**Calculated density and mean nearest-neighbour distance for crystals of space group R-3m**

This table holds the calculated density and mean nearest-neighbour distance of 9 crystals of space group R-3m. The calculations were done in LAMMPS at the EAM level. Keep in mind that the mean atomic mass comes from the chemical formula, not from the calculations.

```
crystal	mean atomic mass (u)	density (g/cm³)	mean nearest-neighbour distance (Å)
Ni3Cu	59.9	9.0	2.489
W3Mo2	148.7	15.5	2.730
NiCu4	62.6	8.9	2.538
AlAg4	91.7	9.0	2.873
TiTa3	147.7	13.7	2.844
Cu3Pt	96.4	13.0	2.558
Zr2FeCo3	69.2	8.3	2.585
AlMo3	78.7	8.1	2.728
TiTa	114.4	10.7	2.911
```

Looking at the mean nearest-neighbour distance column, the values range from 2.489 Å for Ni3Cu up to 2.911 Å for TiTa. On the whole, a larger mean nearest-neighbour distance tends to come with a higher mean atomic mass. An exception: AlAg4 has a mean nearest-neighbour distance of 2.873 Å and W3Mo2 one of 2.730 Å, so the mean nearest-neighbour distance of AlAg4 is larger. Even so, the mean atomic mass of AlAg4 (91.7 u) is lower than that of W3Mo2 (148.7 u).